## Table of crystals that contain zinc with effective electron mass and effective hole mass

This table covers 9 crystals that contain zinc. For each crystal it gives the effective electron mass and effective hole mass. The values come from calculations with PBE+U in VASP. The structures used here come from an earlier relaxation with PBEsol.

| crystal | structure | electron mass (mₑ) | hole mass (mₑ) |
|---|---|---|---|
| Zn2Cd2TeSe3 | Pm | 0.09 | 0.235 |
| MgZn2CdTe4 | P3m1 | 0.12 | 0.308 |
| Zn4TeSe2S | Cm | 0.14 | 0.294 |
| Zn3CdSO3 | Pm | 0.17 | 0.461 |
| ZnS | P6_3mc | 0.19 | 0.444 |
| Zn2Pb2TeSe3 | Pm | 0.23 | 0.631 |
| ScZnInO4 | R3m | 0.28 | 0.729 |
| HfZnO3 | R32 | 0.38 | 2.012 |
| Ca3ZnF8 | Cmmm | 0.60 | 5.186 |

Ca3ZnF8 has the largest effective electron mass, with 0.60 mₑ. Zn2Cd2TeSe3 has the smallest, with 0.09 mₑ. The effective hole mass and the effective electron mass tend to rise together. There may be exceptions.

Compare MgZn2CdTe4 with Zn4TeSe2S. MgZn2CdTe4 has an effective hole mass of 0.308 mₑ, Zn4TeSe2S one of 0.294 mₑ. Still, MgZn2CdTe4 has a smaller effective electron mass, with 0.12 mₑ against 0.14 mₑ. Averaged over the 4 crystals that contain tellurium, the effective electron mass is 0.15 mₑ. Averaged over the others, it is 0.32 mₑ.